Crystals that contain gallium compared by densities of states near the Fermi level

Values for densities of states near the Fermi level of 9 crystals that contain gallium come from SCAN calculations run in VASP. The crystal structures used here were relaxed with r2SCAN first. The mean atomic mass column is taken from the formula, not calculated.

```json
[
  {"crystal": "Nb6AlGa (Pm-3)", "mean atomic mass (u)": 81.8, "DOS within 0.2 eV of the Fermi level (states/eV per atom)": 1.308},
  {"crystal": "GaSi (zinc blende)", "mean atomic mass (u)": 48.9, "DOS within 0.2 eV of the Fermi level (states/eV per atom)": 0.562},
  {"crystal": "GaSb (P4/mmm)", "mean atomic mass (u)": 95.7, "DOS within 0.2 eV of the Fermi level (states/eV per atom)": 0.524},
  {"crystal": "AlGaInSb3 (I4mm)", "mean atomic mass (u)": 96.1, "DOS within 0.2 eV of the Fermi level (states/eV per atom)": 0.465},
  {"crystal": "GaHgSe2 (I4/mcm)", "mean atomic mass (u)": 107.1, "DOS within 0.2 eV of the Fermi level (states/eV per atom)": 0.455},
  {"crystal": "HfGaNi (P-62m)", "mean atomic mass (u)": 102.3, "DOS within 0.2 eV of the Fermi level (states/eV per atom)": 0.281},
  {"crystal": "Ga2Cu (CdI2 type)", "mean atomic mass (u)": 67.7, "DOS within 0.2 eV of the Fermi level (states/eV per atom)": 0.249},
  {"crystal": "AlGaBi2 (R3m)", "mean atomic mass (u)": 128.7, "DOS within 0.2 eV of the Fermi level (states/eV per atom)": 0.052},
  {"crystal": "AlGaCu2Se2O2 (C2)", "mean atomic mass (u)": 51.7, "DOS within 0.2 eV of the Fermi level (states/eV per atom)": 0.033}
]
```

Sorting by the density of states near the Fermi level does not sort the mean atomic mass in any clear way. The highest density of states near the Fermi level belongs to Nb6AlGa (1.308 states/eV per atom) and the lowest to AlGaCu2Se2O2 (0.033 states/eV per atom).